**A comparison of defect formation energy and maximum shift of a host atom among lithium interstitials**

The defect formation energy and maximum shift of a host atom shown below for 8 lithium interstitials were calculated with rev-vdW-DF2, with every run done in VASP.

\begin{tabular}{lrrrr}
\hline
crystal & crystal structure & defect & defect formation energy (eV) & max. shift of a host atom (Å) \\
\hline
WTe2 & P6\_3/mmc & Li interstitial, cell of 25 atoms & 0.08 & 0.2 \\
PtSe2 & CdI2 type & Li interstitial, +2.4\% biaxial strain in the (0001) plane, cell of 28 atoms & -0.98 & 0.1 \\
WMoTe4 & P-6m2 & Li interstitial, cell of 25 atoms & -0.03 & 0.1 \\
SnPb2O3 & P2\_1/m & Li interstitial, cell of 25 atoms & 0.04 & 0.4 \\
TiMoTe4 & P-6m2 & Li interstitial, cell of 25 atoms & -1.02 & 0.1 \\
NbWTe4 & P-6m2 & Li interstitial, cell of 25 atoms & -1.00 & 0.2 \\
C & R-3m & Li interstitial, −0.75\% biaxial strain in the (0001) plane, cell of 33 atoms & 0.09 & 0.2 \\
BN & P-6m2 & Li interstitial, cell of 49 atoms & 1.95 & 0.4 \\
\hline
\end{tabular}

Of all the crystals in the table, the Li interstitial in BN has the highest defect formation energy (1.95 eV) and the Li interstitial in TiMoTe4 has the lowest defect formation energy (−1.02 eV). In this set, a higher defect formation energy generally comes with a larger maximum shift of a host atom, although the relation is not strict.

Compare the Li interstitial in WMoTe4 and the Li interstitial in NbWTe4. The defect formation energy of the Li interstitial in WMoTe4 (−0.03 eV) is higher than that of the Li interstitial in NbWTe4 (−1.00 eV), but the maximum shift of a host atom of the Li interstitial in WMoTe4 (0.1 Å) is smaller than that of the Li interstitial in NbWTe4 (0.2 Å). Likewise, the Li interstitial in C has a higher defect formation energy than the Li interstitial in SnPb2O3 (0.09 eV and 0.04 eV), and yet the maximum shift of a host atom is smaller for the Li interstitial in C, with 0.2 Å as opposed to 0.4 Å for the Li interstitial in SnPb2O3.

All defects considered here are neutral. Their energies refer to exchanging atoms with the pure elements.